I ran HISS calculations in the unnamed plane-wave code for 7 films with (110) faces. The table gives their work function and density of states near the Fermi level. The structures were not relaxed with the method used here. That step was done with r2SCAN.

```
crystal	crystal structure	film	work function (eV)	DOS within 0.2 eV of the Fermi level (states/eV per atom)
Ta8Co(110)	I4/mmm	20.3 Å	5.1	0.68
TiRu2Si(110)	Heusler	18.9 Å	4.2	0.14
La2BiTe(110)	I4_1/amd	9.2 Å	3.1	0.49
TiAlCu2(110)	Heusler	8.4 Å	4.7	0.43
FeSi(110)	CsCl type	9.7 Å	4.8	0.18
Sc3AuRu2(110)	P4/mmm	9.2 Å	4.0	0.49
V8Au(110)	I4/mmm	18.8 Å	4.6	0.70
```

I see no clear relation between work function and density of states near the Fermi level in this table.